Crystals of three elements, minimum direct gap, effective hole mass and density

For 13 crystals of three elements I computed the minimum direct gap, effective hole mass and density using WC as implemented in SIESTA. The values are collected below. Mean atomic masses follow from the formulas and are given here only for comparison.

| crystal | structure | minimum direct gap (eV) | hole mass (mₑ) | density (g/cm³) | mean atomic mass (u) |
|---|---|---|---|---|---|
| SnPb5Te6 | C2/m | 0.47 | 0.096 | 7.94 | 160 |
| MgHgTe2 | P3m1 | 0.48 | 0.154 | 5.72 | 120 |
| BaMoSe4 | I4_1/a | 0.49 | 0.784 | 4.98 | 92 |
| Cd5Se4S | I-4m2 | 0.65 | 0.173 | 5.41 | 91 |
| KTlO | C2/m | 1.66 | 1.530 | 6.16 | 86 |
| LaLuO3 | P3m1 | 4.30 | 0.987 | 8.39 | 72 |
| Ag2PtCl6 | Fm-3m | 1.07 | 1.642 | 5.24 | 69 |
| LaTaO4 | Cmmm | 2.63 | 1.261 | 7.25 | 64 |
| Ta3VO10 | Pm | 1.66 | 2.281 | 6.79 | 54 |
| ZnPtF6 | R-3 | 2.09 | 3.334 | 6.34 | 47 |
| KCu3O2 | R-3m | 1.48 | 3.572 | 4.46 | 44 |
| ZnCO3 | R-3c | 4.75 | 1.666 | 4.48 | 25 |
| Li2HCl | R-3m | 3.95 | 0.778 | 1.61 | 13 |

In this set the effective hole mass is smallest for SnPb5Te6 (0.096 mₑ) and largest for KCu3O2 (3.572 mₑ). Where the effective hole mass is larger, the mean atomic mass tends to be lower, with some exceptions.

Ag2PtCl6 does not fit this: its effective hole mass is larger than that of Li2HCl (1.642 mₑ against 0.778 mₑ), yet its mean atomic mass is higher (69 u against 13 u). BaMoSe4 and Li2HCl have nearly the same effective hole mass (0.784 mₑ and 0.778 mₑ), but clearly different values of mean atomic mass: 92 u and 13 u.